Density of states near the Fermi level and density of crystals of three elements

This table covers 8 crystals of three elements. For each crystal it gives density of states near the Fermi level and density. The values come from rVV10 calculations run in the unnamed code.

| crystal | structure | DOS within 0.2 eV of the Fermi level (states/eV per atom) | density (g/cm³) |
|---|---|---|---|
| AlBP2 | P3m1 | 0.3 | 2.7 |
| VMoCl6 | P-31m | 0.6 | 3.2 |
| MgGeSe2 | P-6m2 | 0.4 | 3.5 |
| Ga2SeS2 | P-3m1 | 0.6 | 4.0 |
| SiGe3C2 | P3m1 | 0.3 | 4.6 |
| Ga2IN | P-6m2 | 0.2 | 5.1 |
| CdSnSe2 | P4mm | 0.2 | 5.7 |
| IrOsS4 | P2/m | 0.9 | 7.7 |

The density of states near the Fermi level does not follow the density in any clear way here.